## Computed density and volume per atom for elemental crystals

This brief covers 15 elemental crystals. Their density and volume per atom, as listed in the table, were calculated with Tersoff in LAMMPS 22 Jul 2025.

```
crystal  structure  density (g/cm³)  volume per atom (Å³)
Ge             R-3            5.764                  20.9
Ge            Ia-3            5.748                  21.0
Ge            C2/m            5.033                  24.0
Ge        P4_2/mnm            4.589                  26.3
C             Ia-3            3.674                   5.4
C              R-3            3.564                   5.6
C         P6_3/mmc            3.520                   5.7
C          diamond            3.519                   5.7
C         P4_32_12            3.470                   5.7
Si            Ia-3            2.544                  18.3
Si        P4_32_12            2.437                  19.1
Si         diamond            2.328                  20.0
Si        P6_3/mmc            2.328                  20.0
Si            C2/m            2.213                  21.1
Si            Cmcm            2.122                  22.0
```

Among the crystals listed, Ge (P4_2/mnm) has the largest volume per atom (26.3 Å³) and C (Ia-3) the smallest (5.4 Å³). Comparing volume per atom with density across the table reveals no clear trend.

For reference, density is the ratio of mean atomic mass to volume per atom. Expressed in u and Å³, this ratio is converted to g/cm³ by a factor of 1.6605. A mean volume per atom of 5.6 Å³ is found for the 5 entries that contain carbon, as against 21.3 Å³ for the others. A close agreement in volume per atom between Ge (R-3) (20.9 Å³) and Si (C2/m) (21.1 Å³) is not reflected in their density, which is 5.764 g/cm³ for Ge (R-3) and 2.213 g/cm³ for Si (C2/m).